The table lists Fermi velocity and Young's modulus for 6 crystals of space group Imm2. All values were calculated at the PBEsol level with VASP 6.6.1.

| crystal | mean Fermi velocity (×10⁵ m/s) | Young's modulus (GPa) |
|---|---|---|
| VMoN2 | 4.09 | 601 |
| NbMoN2 | 4.96 | 542 |
| TiMoP2 | 2.81 | 279 |
| TaVP2 | 2.60 | 298 |
| TaMoC2 | 3.36 | 491 |
| Nb2AsP | 3.14 | 273 |

The highest Young's modulus in the table is that of VMoN2 (601 GPa), the lowest that of Nb2AsP (273 GPa). The data show a general tendency for Fermi velocity to increase as Young's modulus increases. TaVP2 and Nb2AsP do not follow this tendency. The Young's modulus of TaVP2 is higher (298 GPa vs. 273 GPa), yet its Fermi velocity is lower than that of Nb2AsP (2.60 ×10⁵ m/s vs. 3.14 ×10⁵ m/s).